Crystals of space group R3 that contain oxygen: minimum optical phonon frequency and entropy at 298 K

I calculated the minimum optical phonon frequency and entropy at 298 K of 8 crystals of space group R3 that contain oxygen with PBEsol in VASP 6.6.1, and the table below lists the results.

| crystal | min. optical phonon at Γ (cm⁻¹) | entropy at 298 K (J/(K·mol of atoms)) |
|---|---|---|
| Mg2TiSiO6 | 241.9 | 13.1 |
| Li2TaNbO6 | 144.3 | 17.9 |
| Mg2TiSnO6 | 176.7 | 16.1 |
| NaLiNb2O6 | 125.8 | 19.6 |
| MgZnGe2O6 | 133.3 | 16.0 |
| Al3GaO6 | 213.6 | 12.0 |
| Mg2SiGeO6 | 241.6 | 12.6 |
| AlGa3O6 | 165.2 | 15.2 |

The minimum optical phonon frequency of Mg2TiSiO6, 241.9 cm⁻¹, is the highest minimum optical phonon frequency here, while that of NaLiNb2O6, 125.8 cm⁻¹, is the lowest minimum optical phonon frequency. I see a tendency for the entropy at 298 K to be lower where the minimum optical phonon frequency is higher. Mg2TiSiO6 and Al3GaO6 do not fit the trend: minimum optical phonon frequency 241.9 cm⁻¹ against 213.6 cm⁻¹, yet entropy at 298 K 13.1 J/(K·mol of atoms) against 12.0 J/(K·mol of atoms), so the entropy at 298 K of Mg2TiSiO6 is higher.